**Calculated defect formation energy and maximum gap near the Fermi level for selenium vacancies**

What follows is a table of defect formation energy and maximum gap near the Fermi level for 12 selenium vacancies, computed with PBE in VASP 6.6.1.

\begin{tabular}{lrrrr}
\hline
crystal & crystal structure & defect & defect formation energy (eV) & max. gap near the Fermi level (eV) \\
\hline
Hf3Se2S4 & – & Se vacancy (site 2 of 2), sheet, cell of 26 atoms & 3.1 & 1.27 \\
MgZnSeS & P3m1 & Se vacancy (next to 4 Mg), cell of 47 atoms & 3.7 & 1.24 \\
WSe2 & – & Se vacancy, sheet, cell of 35 atoms & 2.7 & 1.17 \\
Y2Se3 & – & Se vacancy (6-fold site), sheet, cell of 34 atoms & 1.2 & 1.25 \\
Cd4TeSe3 & P3m1 & Se vacancy (site 1 of 3), cell of 31 atoms & 2.7 & 0.57 \\
Sc2SeO2 & I4/mmm & Se vacancy, cell of 44 atoms & 3.0 & 1.25 \\
ZnCd4TeSe4 & R3m & Se vacancy (site 3 of 4), cell of 29 atoms & 2.7 & 0.25 \\
Mo3Se2S4 & – & Se vacancy, sheet, cell of 35 atoms & 2.4 & 1.04 \\
Zn2TeSe & P3m1 & Se vacancy (site 1 of 3), cell of 35 atoms & 3.1 & 0.90 \\
Cd5Se2S3 & R3m & Se vacancy (site 2 of 2), cell of 29 atoms & 2.6 & 0.92 \\
Ga2SeS & – & Se vacancy, sheet, cell of 35 atoms & 2.4 & 0.97 \\
HfSeS & – & Se vacancy, sheet, cell of 35 atoms & 2.9 & 1.08 \\
\hline
\end{tabular}

Of all entries, the Se vacancy in Hf3Se2S4 shows the largest maximum gap near the Fermi level, 1.27 eV, and the Se vacancy in ZnCd4TeSe4 the smallest, 0.25 eV. Defect formation energy and maximum gap near the Fermi level show no clear relation here. The defects are neutral, and their energies are for atoms exchanged with the pure elements.